# Computed Young's modulus, linear thermal expansion coefficient at 300 K and density across crystals of three elements

The following table gives Young's modulus, linear thermal expansion coefficient at 300 K and density for each of 14 crystals of three elements, as calculated at the PBEsol level in VASP.

<table>
<tr><th>crystal</th><th>Young's modulus (GPa)</th><th>linear thermal expansion at 300 K (×10⁻⁶/K)</th><th>density (g/cm³)</th></tr>
<tr><td>Cd2HgS3 (P3m1)</td><td>47</td><td>2.8</td><td>5.763</td></tr>
<tr><td>Al2PN (P-4m2)</td><td>154</td><td>3.7</td><td>2.783</td></tr>
<tr><td>YVO4 (I4_1/amd)</td><td>136</td><td>3.8</td><td>4.290</td></tr>
<tr><td>In4SbAs3 (P-43m)</td><td>63</td><td>5.3</td><td>5.609</td></tr>
<tr><td>TiNiSi (half-Heusler)</td><td>252</td><td>7.1</td><td>5.331</td></tr>
<tr><td>ScZrRu2 (P4/mmm)</td><td>213</td><td>7.4</td><td>8.580</td></tr>
<tr><td>TiTaNb2 (Heusler)</td><td>78</td><td>8.3</td><td>9.991</td></tr>
<tr><td>TaNbAl6 (Cmmm)</td><td>261</td><td>8.7</td><td>5.790</td></tr>
<tr><td>InAlN2 (R-3m)</td><td>334</td><td>9.3</td><td>6.762</td></tr>
<tr><td>Mg3ZnF8 (Immm)</td><td>122</td><td>9.5</td><td>3.620</td></tr>
<tr><td>Ca3Al2Si2 (Immm)</td><td>90</td><td>12.6</td><td>2.293</td></tr>
<tr><td>MgZn3O4 (Pm-3m)</td><td>215</td><td>12.9</td><td>6.108</td></tr>
<tr><td>Cs2PtC2 (P-3m1)</td><td>42</td><td>20.8</td><td>5.707</td></tr>
<tr><td>CaPbF4 (P4/mmm)</td><td>83</td><td>21.3</td><td>5.902</td></tr>
</table>

The density does not follow the linear thermal expansion coefficient at 300 K in any evident way for this set of crystals. At the upper end of the linear thermal expansion coefficient at 300 K column stands CaPbF4 with 21.3 ×10⁻⁶/K. At the lower end stands Cd2HgS3 with 2.8 ×10⁻⁶/K.